Data brief on crystals of space group I4/mcm: elastic constant C11, shear modulus and lattice parameter c

This brief covers 6 crystals of space group I4/mcm. The elastic constant C11, shear modulus and lattice parameter c in the table come from my EAM calculations in LAMMPS 22 Jul 2025.

\begin{tabular}{lrrr}
\hline
crystal & C11 (GPa) & shear modulus (GPa) & c (Å) \\
\hline
Ta2Co & 229 & 49 & 4.957 \\
Ta2Ni & 231 & 51 & 4.916 \\
Al2Cu & 203 & 55 & 4.914 \\
Ta2Ag & 280 & 56 & 5.319 \\
CoMo2 & 415 & 127 & 4.926 \\
NiMo2 & 418 & 128 & 4.902 \\
\hline
\end{tabular}

I see a tendency for a higher elastic constant C11 to go with a higher shear modulus. It is not without exceptions. Ta2Co and Al2Cu do not fit the tendency. With 229 GPa against 203 GPa, Ta2Co has the higher elastic constant C11, while its shear modulus of 49 GPa is lower than the 55 GPa of Al2Cu. For elastic constant C11, the range runs from 203 GPa for Al2Cu up to 418 GPa for NiMo2.